### Calculated transverse speed of sound, longitudinal speed of sound and Poisson's ratio of crystals that contain tellurium

Below are 6 crystals that contain tellurium with their transverse speed of sound, longitudinal speed of sound and Poisson's ratio. We computed them with rVV10, using the unnamed plane-wave code.

| crystal | transverse speed of sound (km/s) | longitudinal speed of sound (km/s) | Poisson's ratio |
|---|---|---|---|
| GeTe (rock salt) | 2.54 | 4.1 | 0.1823 |
| As4Te4SeS (P2/m) | 2.00 | 3.5 | 0.2527 |
| GeTe (R3m) | 1.94 | 3.3 | 0.2366 |
| TeSe5 (C2) | 1.67 | 3.0 | 0.2701 |
| TeSe (C2) | 1.64 | 2.9 | 0.2683 |
| HfPdTe4 (P2/m) | 1.33 | 2.7 | 0.3411 |

- Crystals with a higher Poisson's ratio mostly have a lower transverse speed of sound.
- The trend fails for As4Te4SeS and GeTe (R3m). As4Te4SeS has the higher Poisson's ratio of the two, 0.2527 against 0.2366. Still, its transverse speed of sound is higher, at 2.00 km/s against 1.94 km/s.
- Of all crystals here, HfPdTe4 has the highest Poisson's ratio (0.3411) and GeTe (rock salt) the lowest Poisson's ratio (0.1823).